Crystals of space group R3m that contain selenium: calculated maximum zone-centre phonon frequency without LO shift, mean nearest-neighbour distance and density

The table below lists the maximum zone-centre phonon frequency without LO shift, mean nearest-neighbour distance and density of 9 crystals of space group R3m that contain selenium, as calculated with PBE+D3(BJ) in the unnamed code.

```
crystal      max. phonon at Γ, no LO shift (cm⁻¹)  mean nearest-neighbour distance (Å)  density (g/cm³)
MoSe2                                         346                                2.526              7.1
GaSe                                          302                                2.459              5.1
GaInTeSe                                      246                                2.638              5.5
ScSbTe2Se                                     243                                2.858              6.0
SbAsTe2Se                                     198                                2.885              6.4
InSbTeSe2                                     186                                2.853              6.3
GaSbTe2Se                                     185                                2.843              6.4
Bi3SbTe3Se3                                   175                                2.983              7.5
SnTeSe                                        169                                2.926              6.6
```

The highest maximum zone-centre phonon frequency without LO shift in this set belongs to MoSe2 (346 cm⁻¹), and the lowest maximum zone-centre phonon frequency without LO shift belongs to SnTeSe (169 cm⁻¹). Comparing the columns shows that a smaller mean nearest-neighbour distance mostly accompanies a higher maximum zone-centre phonon frequency without LO shift, even if the pattern has exceptions.

The comparison between ScSbTe2Se and GaSbTe2Se departs from this pattern, since ScSbTe2Se has the higher maximum zone-centre phonon frequency without LO shift, 243 cm⁻¹ against 185 cm⁻¹, while its mean nearest-neighbour distance is larger, 2.858 Å against 2.843 Å. The 5 crystals that contain antimony have a mean maximum zone-centre phonon frequency without LO shift of 197 cm⁻¹, while the remaining crystals average 266 cm⁻¹.